Maximum shift of a host atom, outward shift of the neighbours and defect formation energy of point defects in crystals that contain zinc, computed values

All maximum shift of a host atom, outward shift of the neighbours and defect formation energy values for the 13 point defects in crystals that contain zinc below were calculated in SevenNet at the SevenNet-l3i5 level.

| crystal | crystal structure | defect | max. shift of a host atom (Å) | mean outward shift of neighbours (Å) | defect formation energy (eV) |
|---|---|---|---|---|---|
| MgZn5O6 | C222 | Zn vacancy (site 3 of 3), cell of 23 atoms | 0.23 | 0.216 | 5.47 |
| InGaZnO4 | R3m | O vacancy (next to 3 In and 1 Zn), cell of 27 atoms | 0.33 | -0.128 | 4.44 |
| MgZn2S3 | P3m1 | S vacancy (next to 4 Zn), cell of 23 atoms | 1.01 | -0.213 | 3.95 |
| MgZnCdO3 | P-3m1 | Cd-on-Mg antisite, cell of 48 atoms | 0.13 | 0.119 | 3.72 |
| Zn2SeS | P-4m2 | Zn vacancy, cell of 31 atoms | 0.26 | -0.138 | 3.22 |
| Mg3ZnO4 | R-3m | Zn-on-Mg antisite (site 2 of 2), cell of 32 atoms | 0.03 | 0.029 | 2.74 |
| Zn3TeSeS | P3m1 | Te vacancy, cell of 23 atoms | 0.77 | -0.405 | 2.60 |
| RbZn4As3 | P4/mmm | As vacancy (8-fold site), cell of 31 atoms | 0.34 | -0.333 | 1.08 |
| ZnSnAsP | Cc | P-on-Sn antisite, cell of 32 atoms | 0.25 | -0.220 | 0.86 |
| Zn5Se2S3 | Cm | S-on-Se antisite (site 2 of 2), cell of 30 atoms | 0.10 | -0.091 | -0.24 |
| ZnCdSn2O6 | R3 | Zn-on-Cd antisite, cell of 40 atoms | 0.15 | -0.091 | -0.30 |
| Zn2Cd4PdPt | Pmm2 | Pd-on-Zn antisite (next to 8 Cd, 2 Pt and 2 Zn), cell of 32 atoms | 0.17 | -0.009 | -0.59 |
| MgZn4CdO6 | Cm | Mg-on-Zn antisite (site 3 of 4), cell of 24 atoms | 0.02 | -0.014 | -2.39 |

There is a general tendency for the outward shift of the neighbours to be smaller in crystals whose maximum shift of a host atom is larger. The Zn vacancy in MgZn5O6 and the S-on-Se antisite in Zn5Se2S3 go against this: the Zn vacancy in MgZn5O6 has the larger maximum shift of a host atom of the two (0.23 Å against 0.10 Å), yet its outward shift of the neighbours is larger (0.216 Å against -0.091 Å). Of all the crystals in the table, the S vacancy in MgZn2S3 shows the largest maximum shift of a host atom (1.01 Å) and the Mg-on-Zn antisite in MgZn4CdO6 the smallest (0.02 Å).

Defect energies are for neutral defects, with the atoms added or removed exchanged with the pure elements.